Crystals of space group Cmmm: maximum zone-centre phonon frequency without LO shift, volume per atom and minimum optical phonon frequency

Listed below are the maximum zone-centre phonon frequency without LO shift, volume per atom and minimum optical phonon frequency of 16 crystals of space group Cmmm. All values were obtained from PBEsol calculations in CP2K.

| crystal | max. phonon at Γ, no LO shift (cm⁻¹) | volume per atom (Å³) | min. optical phonon at Γ (cm⁻¹) |
|---|---|---|---|
| AlWO4 | 871.29 | 9.938 | 183.2 |
| HfSiO4 | 852.10 | 10.084 | 172.2 |
| NbV | 227.82 | 15.459 | 152.2 |
| TiSi | 363.65 | 14.305 | 151.0 |
| TaW | 199.47 | 16.517 | 140.4 |
| SnSiO4 | 804.88 | 10.220 | 132.7 |
| Ca3CdO4 | 455.30 | 13.596 | 108.3 |
| TiAl3 | 361.53 | 16.092 | 96.3 |
| TiWO4 | 673.28 | 10.734 | 67.2 |
| NbAl3 | 350.06 | 16.399 | 64.9 |
| Ta2O5 | 845.14 | 13.564 | 21.4 |
| Ca2I2O | 362.77 | 27.191 | -55.8 |
| Co3RuSi8 | 383.30 | 13.168 | -74.1 |
| Ge3PbSe8 | 195.40 | 25.982 | -93.3 |
| NbBiO4 | 730.93 | 14.374 | -176.4 |
| TiCO4 | 865.99 | 8.250 | -742.2 |

Ca2I2O has the largest volume per atom of all entries, 27.191 Å³, while TiCO4 has the smallest volume per atom, 8.250 Å³. For most pairs of crystals in the table, the one with the higher maximum zone-centre phonon frequency without LO shift has the smaller volume per atom. Although the maximum zone-centre phonon frequency without LO shift of Ca2I2O (362.77 cm⁻¹) is higher than that of NbV (227.82 cm⁻¹), the volume per atom of Ca2I2O (27.191 Å³) is larger than that of NbV (15.459 Å³). The same deviation occurs for NbBiO4 relative to Co3RuSi8. The higher maximum zone-centre phonon frequency without LO shift belongs to NbBiO4 (730.93 cm⁻¹ vs. 383.30 cm⁻¹), but its volume per atom is larger (14.374 Å³ vs. 13.168 Å³). With maximum zone-centre phonon frequency without LO shift values of 361.53 cm⁻¹ and 362.77 cm⁻¹, TiAl3 and Ca2I2O are nearly identical in this respect, yet their volume per atom values, 16.092 Å³ and 27.191 Å³, differ clearly. The negative entries in the phonon frequency table correspond to imaginary frequencies. Each such entry indicates that the structure is not stable in this form.